Listed below are 15 point defects in crystals that contain aluminium together with their change in volume per atom, gap between filled and empty levels and distance to the site's neighbours. Each value is the result of an r2SCAN calculation performed in the unnamed code.

```
crystal      crystal structure                                                                defect  change in volume (%)  gap between filled and empty levels (eV)  mean distance to neighbours (Å)
Zn2AlCuTe4               I-42m                                            Pb-doped, cell of 40 atoms                 2.143                                      0.10                             2.98
Al2In3SbAs4                 Cm                                            Pb-doped, cell of 30 atoms                 1.697                                      0.00                             2.79
Al2Ru                     Fddd                                                              3.12% Si                −0.211                                      0.00                             2.61
Al3In5As4P4                 Cm                                            Cd-doped, cell of 32 atoms                −0.311                                      0.00                             2.59
Al2GaAs2P                   Cm                                            Se-doped, cell of 36 atoms                 0.496                                      0.00                             2.54
Al2In2BiP3                  Pm                                            Ge-doped, cell of 32 atoms                −1.929                                      0.00                             2.51
AlAgS2                    P3m1                                                              12.5% Se                 2.208                                      2.03                             2.49
Zn2AlCuS4                I-42m                                            Ge-doped, cell of 40 atoms                 1.065                                      0.18                             2.42
ScAlBi2O6                   R3                                                                25% Cd                −3.395                                      0.35                             2.39
AlGaO3                      Cc                                             P-doped, cell of 40 atoms                 2.408                                      1.77                             2.27
MnAl2O4                 spinel                                            Bi-doped, cell of 56 atoms                 2.538                                      0.00                             2.20
AlN                   wurtzite  Ge-doped, +2.4% biaxial strain in the (0001) plane, cell of 72 atoms                 0.380                                      0.23                             2.05
TaAlO4                    Pbcn                                             W-doped, cell of 48 atoms                −0.160                                      0.37                             1.99
AlBiO3                     R3c                                            Ga-doped, cell of 40 atoms                 1.107                                      3.44                             1.98
Al3BN4                  Cmc2_1                                            Fe-doped, cell of 48 atoms                 0.413                                      1.62                             1.93
```

There is a general tendency for the gap between filled and empty levels to be smaller in crystals with a larger distance to the site's neighbours. The tendency does not hold for AlAgS2 with 12.5% Se and Ge-doped AlN: with 2.49 Å the distance to the site's neighbours of AlAgS2 with 12.5% Se is larger than the 2.05 Å of Ge-doped AlN, while the gap between filled and empty levels of AlAgS2 with 12.5% Se, 2.03 eV, is larger than that of Ge-doped AlN, 0.23 eV. For Ge-doped Al2In2BiP3 and AlAgS2 with 12.5% Se, the distance to the site's neighbours values of 2.51 Å and 2.49 Å are nearly equal, whereas the gap between filled and empty levels values of 0.00 eV and 2.03 eV are not.